Calculations with PBEsol in the unnamed plane-wave code provide the defect formation energy and outward shift of the neighbours of the 11 lanthanum vacancies compiled below.

```
crystal    crystal structure                                      defect  defect formation energy (eV)  mean outward shift of neighbours (Å)
LaOF                    R-3m                La vacancy, cell of 23 atoms                        14.180                                 0.198
LiLa2FeO6                R-3                La vacancy, cell of 39 atoms                        12.806                                 0.138
La3YO6                  P3m1  La vacancy (site 1 of 3), cell of 39 atoms                        12.381                                 0.365
LaH2F                 P6/mmm                La vacancy, cell of 31 atoms                        10.870                                 0.061
La3Pt3Bi4              I-43d                La vacancy, cell of 39 atoms                         4.567                                -0.046
LaGa3Cu                 I4mm                La vacancy, cell of 24 atoms                         4.282                                -0.032
LaSi2               I4_1/amd                La vacancy, cell of 29 atoms                         4.008                                -0.037
LaYAl6                 P-6m2                La vacancy, cell of 47 atoms                         3.433                                -0.227
LaMgGa                 P-62m                La vacancy, cell of 26 atoms                         2.971                                -0.021
Th3LaZn2                Fmm2                La vacancy, cell of 23 atoms                         2.506                                -0.040
LaTe3                      –         La vacancy, sheet, cell of 31 atoms                         1.987                                -0.107
```

The data show a tendency for the outward shift of the neighbours to be larger in crystals whose defect formation energy is higher. Comparing the La vacancy in La3Pt3Bi4 with the La vacancy in LaMgGa gives a counterexample. The defect formation energy of the La vacancy in La3Pt3Bi4 (4.567 eV) exceeds that of the La vacancy in LaMgGa (2.971 eV), while the outward shift of the neighbours of the La vacancy in La3Pt3Bi4 (-0.046 Å) is smaller than that of the La vacancy in LaMgGa (-0.021 Å). With 0.365 Å, the La vacancy in La3YO6 shows the largest outward shift of the neighbours of the crystals listed, whereas the La vacancy in LaYAl6 shows the smallest outward shift of the neighbours, -0.227 Å. The mean outward shift of the neighbours is 0.234 Å among the 3 crystals that contain oxygen and -0.056 Å among the remainder. All defects are taken as neutral. Their energies are given for atoms exchanged with the pure elements.